Survey of crystals of space group Pa-3: volume per atom and band gap

Calculations with PBE in the unnamed code give the volume per atom and band gap of the 7 crystals of space group Pa-3 listed below.

```
crystal	volume per atom (Å³)	band gap (eV)
MgO2	9.78	3.9
InC2	14.30	0.0
FeS2	13.15	0.4
BeTe2	23.23	0.0
As	22.50	0.0
MgF2	10.52	6.7
GaAs	21.86	0.0
```

BeTe2 has the largest volume per atom in the table, 23.23 Å³, and MgO2 has the smallest, at 9.78 Å³. There is a tendency for the band gap to be smaller in crystals whose volume per atom is larger. MgF2 and MgO2 go against the tendency. With 10.52 Å³ against 9.78 Å³, the volume per atom of MgF2 is larger, while its band gap, 6.7 eV, is larger than that of MgO2, 3.9 eV.